Using VASP at the PBEsol level, we calculated the effective electron mass, minimum optical phonon frequency, static permittivity and refractive index of 10 crystals of space group P-4m2. The results are tabulated below.

```
crystal     electron mass (mₑ)  min. optical phonon at Γ (cm⁻¹)  static relative permittivity  long-wavelength refractive index
KMgScN2                  0.399                             53.0                          12.4                              2.17
Zr3HfO8                  0.814                             45.1                          54.7                              2.34
YAl2Ga3N6                0.258                             58.1                          11.3                              2.45
YCuS2                    0.291                             46.8                          11.1                              2.77
ZrHfO4                   0.800                             98.3                          55.3                              2.32
ZnBeS2                   0.402                            142.4                           8.3                              2.40
ZrSO                     1.125                             40.8                          18.0                              2.71
Al4AsP3                  0.302                             92.5                          10.8                              2.94
ScAl2Ga3N6               0.281                             93.2                          10.4                              2.39
ZrHfGe2O8                0.552                             57.2                          12.7                              2.08
```

Crystals with a higher static permittivity generally have a larger effective electron mass as well, although the trend is not without exceptions. The tendency does not hold for YAl2Ga3N6 and ZnBeS2. The static permittivity is 11.3 for YAl2Ga3N6 and 8.3 for ZnBeS2, while the effective electron mass is 0.258 mₑ and 0.402 mₑ respectively, so the effective electron mass of YAl2Ga3N6 is smaller.

At 1.125 mₑ, the effective electron mass of ZrSO is the largest in the set. At the other end, YAl2Ga3N6 has an effective electron mass of 0.258 mₑ. The mean effective electron mass is 0.823 mₑ among the 4 crystals that contain oxygen and 0.322 mₑ among the rest.